Using the unnamed code with r2SCANh, I calculated the band gaps of 12 crystals that contain oxygen, as listed below. The crystal structures had been relaxed with PBE before these calculations. The mean atomic mass was derived from the formula rather than from the runs. Calculations of this kind did not show whether all of these crystals can be made, and some of them exist only on paper.

<table>
<tr><th>crystal</th><th>structure</th><th>band gap (eV)</th><th>mean atomic mass (u)</th></tr>
<tr><td>TiO2</td><td>P4_2/mnm</td><td>3.02</td><td>26.62</td></tr>
<tr><td>GaPO4</td><td>P3_121</td><td>6.04</td><td>27.45</td></tr>
<tr><td>ZrTi3O8</td><td>C222</td><td>3.46</td><td>30.23</td></tr>
<tr><td>Zr3TiO8</td><td>I-42m</td><td>4.73</td><td>37.46</td></tr>
<tr><td>Li2TaSbO6</td><td>R-3</td><td>4.31</td><td>41.26</td></tr>
<tr><td>ScTaO4</td><td>Cmc2_1</td><td>4.77</td><td>48.32</td></tr>
<tr><td>HfO2</td><td>P2_1/c</td><td>5.46</td><td>70.16</td></tr>
<tr><td>HfO2</td><td>Pca2_1</td><td>5.81</td><td>70.16</td></tr>
<tr><td>HfO2</td><td>rutile</td><td>5.39</td><td>70.16</td></tr>
<tr><td>HfTiPb2O6</td><td>P4mm</td><td>3.59</td><td>73.68</td></tr>
<tr><td>HfPbO3</td><td>I4/m</td><td>3.54</td><td>86.74</td></tr>
<tr><td>HgSnCO</td><td>R3m</td><td>0.25</td><td>86.83</td></tr>
</table>

In terms of band gap, GaPO4 was at the top with 6.04 eV and HgSnCO at the bottom with 0.25 eV. Across these crystals, knowing the mean atomic mass told little about the band gap. Similar mean atomic mass did not mean similar band gap here: HfPbO3 and HgSnCO had 86.74 u and 86.83 u, but 3.54 eV and 0.25 eV.